**Crystals of space group P3m1 that contain selenium: effective electron mass, effective hole mass and lattice parameter a**

The table below lists effective electron mass, effective hole mass and lattice parameter a for 7 crystals of space group P3m1 that contain selenium, all calculated with rev-vdW-DF2 in VASP.

| crystal | electron mass (mₑ) | hole mass (mₑ) | a (Å) |
|---|---|---|---|
| W4Te5Se3 | 0.48 | 1.6 | 3.4463 |
| HfSn2SeS5 | 0.47 | 0.6 | 3.6886 |
| Zr2HfSe3S3 | 0.52 | 0.3 | 3.6987 |
| Zr2Sn3Se5S5 | 0.61 | 0.3 | 3.7526 |
| Ga7InSe7S | 0.10 | 0.2 | 3.7972 |
| Sc3GeSbSe7 | 0.94 | 0.4 | 3.9104 |
| Ge3Te2Se | 0.30 | 0.2 | 4.1317 |

The lattice parameter a ranges from 3.4463 Å for W4Te5Se3 to 4.1317 Å for Ge3Te2Se. In most cases, a crystal whose lattice parameter a is larger has a smaller effective hole mass. Compared with Zr2HfSe3S3, Sc3GeSbSe7 has a larger lattice parameter a, 3.9104 Å against 3.6987 Å. Even so, its effective hole mass of 0.4 mₑ is larger than that of Zr2HfSe3S3, 0.3 mₑ.